For 8 crystals that contain sodium, the effective electron mass and band gap were calculated with PBE in FLEUR MaX-R8.1 and are given below. No calculation is involved in the mean atomic mass. It is fixed by the formula.

```
crystal             electron mass (mₑ)  band gap (eV)  mean atomic mass (u)
NaLiAg8Cl10 (P-1)                  0.3          1.385                  62.4
NaLiNb2O4 (P-3m1)                  1.2          1.531                  35.0
Na3ClO (Pm-3m)                     0.4          2.059                  24.1
NaAlGaAgO4 (P-3m1)                 0.4          0.373                  36.4
Na2PtH4 (I4/mmm)                   0.6          2.147                  35.0
NaCaIn3P4 (P-43m)                  0.1          0.512                  59.0
NaLiPtH4 (I-4m2)                   0.5          2.185                  32.7
Na5LiF6 (P-3m1)                    0.6          6.181                  19.7
```

Na5LiF6 marks the upper end of the band gap range with 6.181 eV, and NaAlGaAgO4 the lower end with 0.373 eV. Where the band gap is larger, the mean atomic mass is usually lower. NaLiAg8Cl10 has a larger band gap than NaAlGaAgO4, 1.385 eV against 0.373 eV, but a higher mean atomic mass, 62.4 u against 36.4 u. This runs against the trend.